The table below lists maximum atomic spin moment, substitution energy and maximum gap near the Fermi level for 6 point defects in crystals that contain bismuth. All values were calculated with PBE+D3(BJ) in GPAW.

| crystal | crystal structure | defect | max. spin moment of an atom (μB) | substitution energy (eV) | max. gap near the Fermi level (eV) |
|---|---|---|---|---|---|
| BiSbTe3 | R3m | Ti-doped, cell of 35 atoms | 0.639 | -0.5 | 0.37 |
| MnBi2Te4 | R-3m | Pb-doped, cell of 28 atoms | 4.061 | -0.4 | 0.45 |
| BiIO | P4/nmm | Sn-doped, cell of 24 atoms | 0.206 | 0.6 | 0.79 |
| BiSbBr6 | R3 | Si-doped, cell of 32 atoms | 0.252 | 1.5 | 1.13 |
| BiSBr | Pnma | Sn-doped, cell of 24 atoms | 0.187 | 0.6 | 1.16 |
| BiSI | Pnma | P-doped, cell of 24 atoms | 0.213 | 2.2 | 1.19 |

The maximum atomic spin moment is largest for Pb-doped MnBi2Te4 (4.061 μB) and smallest for Sn-doped BiSBr (0.187 μB). Crystals with a larger maximum gap near the Fermi level tend to have a smaller maximum atomic spin moment. Pb-doped MnBi2Te4 and Ti-doped BiSbTe3 go against this trend: Pb-doped MnBi2Te4 has the larger maximum gap near the Fermi level of the two (0.45 eV against 0.37 eV), yet its maximum atomic spin moment is larger (4.061 μB against 0.639 μB).

The defects carry no charge, and their energies are taken relative to the pure elements as the source and sink of atoms.